The gap between filled and empty levels and defect formation energy given here for 10 point defects in crystals that contain tungsten are calculated values, obtained with r2SCAN+D3(BJ) in GPAW 26.7.0.

| crystal | crystal structure | defect | gap between filled and empty levels (eV) | defect formation energy (eV) |
|---|---|---|---|---|
| W2Se3S | C2/m | Se-on-S antisite, cell of 24 atoms | 1.1 | 0.57 |
| WMoSeS3 | P3m1 | S-on-Se antisite, cell of 24 atoms | 1.0 | −0.54 |
| WMoTeSe3 | P3m1 | Se-on-Te antisite, cell of 24 atoms | 0.9 | −0.81 |
| WMoSe2S2 | Cm | S-on-Se antisite (site 4 of 4), cell of 24 atoms | 0.8 | −0.51 |
| WMoS4 | P-6m2 | O interstitial, cell of 25 atoms | 0.8 | 1.80 |
| WMoTeS3 | P3m1 | S-on-Te antisite, cell of 24 atoms | 0.6 | −1.59 |
| W3MoSe5S3 | P3m1 | Se vacancy (site 5 of 5), cell of 35 atoms | 0.4 | 3.01 |
| W2Mo2Se7S | Pm | Mo vacancy (next to 6 Se), cell of 23 atoms | 0.0 | 5.25 |
| WMoSe4 | P-6m2 | Se-on-W antisite, cell of 24 atoms | 0.0 | 5.20 |
| WS2 | P6_3/mmc | H interstitial, cell of 25 atoms | 0.0 | 1.84 |

A general tendency is observed for the gap between filled and empty levels to fall as the defect formation energy rises. An exception is formed by the Se-on-S antisite in W2Se3S and the S-on-Te antisite in WMoTeS3: the Se-on-S antisite in W2Se3S has the higher defect formation energy (0.57 eV against −1.59 eV), yet its gap between filled and empty levels is larger (1.1 eV against 0.6 eV). Only neutral defects are considered, and the exchange of atoms is taken to be with the pure elements.